**Net spin moment per atom and Fermi velocity of crystals of the WC type: calculated values**

I calculated the net spin moment per atom and Fermi velocity of 6 crystals of the WC type with r2SCAN, using VASP, and the values are collected below. I used structures that had been relaxed beforehand with PBE. Unlike the other columns, the mean atomic mass follows directly from the formula.

| crystal | mean atomic mass (u) | net moment per atom (μB) | mean Fermi velocity (×10⁵ m/s) |
|---|---|---|---|
| CuRh | 83.23 | 0.4 | 3.60 |
| CoRh | 80.92 | 1.4 | 4.47 |
| TiN | 30.94 | 0.4 | 2.96 |
| TiIn | 81.34 | 0.6 | 3.64 |
| CoAg | 83.40 | 0.9 | 5.66 |
| CoCu | 61.24 | 0.9 | 5.34 |

For the 3 crystals that contain cobalt, the net spin moment per atom averages 1.1 μB, while the others average 0.5 μB. Crystals with a larger net spin moment per atom mostly have a higher Fermi velocity as well. This does not hold for CoRh and CoAg. With 1.4 μB against 0.9 μB, CoRh has the larger net spin moment per atom, yet its Fermi velocity is lower: 4.47 ×10⁵ m/s against 5.66 ×10⁵ m/s.